**Calculated elastic constant C44 and Debye temperature for crystals of three elements**

Using MACE and the MACE-MPA-0 method, we computed the elastic constant C44 and Debye temperature for 12 crystals of three elements, and the table gathers them in one place.

| crystal | structure | C44 (GPa) | elastic Debye temperature (K) |
|---|---|---|---|
| AlRu2W | Heusler | 135.46 | 366.8 |
| Hf5GeN8 | F-43m | 111.03 | 438.1 |
| Al2Co9Ge | P4/mmm | 104.81 | 388.8 |
| Fe2PdRh | P4/mmm | 95.64 | 363.7 |
| Sc3AlO6 | R3 | 90.75 | 717.4 |
| Ga3In5N8 | P-4 | 85.05 | 412.3 |
| HfPtGe | half-Heusler | 73.42 | 253.4 |
| ZrCu2Ag | Heusler | 71.27 | 281.1 |
| Ni3RuSi8 | P4/mmm | 58.77 | 399.5 |
| Rh3Pb2Te2 | R-3m | 33.45 | 204.4 |
| In5As4P | I-4m2 | 31.94 | 224.3 |
| TlCuTe2 | P-4m2 | 11.33 | 131.7 |

No crystal here exceeds Sc3AlO6 in Debye temperature, which reaches 717.4 K, and none falls below TlCuTe2, at 131.7 K. The elastic constant C44 and the Debye temperature are broadly linked, in that crystals with a higher elastic constant C44 mostly show a higher Debye temperature. One exception is AlRu2W. Its elastic constant C44 of 135.46 GPa is higher than the 90.75 GPa of Sc3AlO6, but its Debye temperature, at 366.8 K, is lower than that of Sc3AlO6, at 717.4 K. If we separate the 3 crystals that contain aluminium from the rest, the mean Debye temperature comes to 491.0 K for that group and 300.9 K for the others.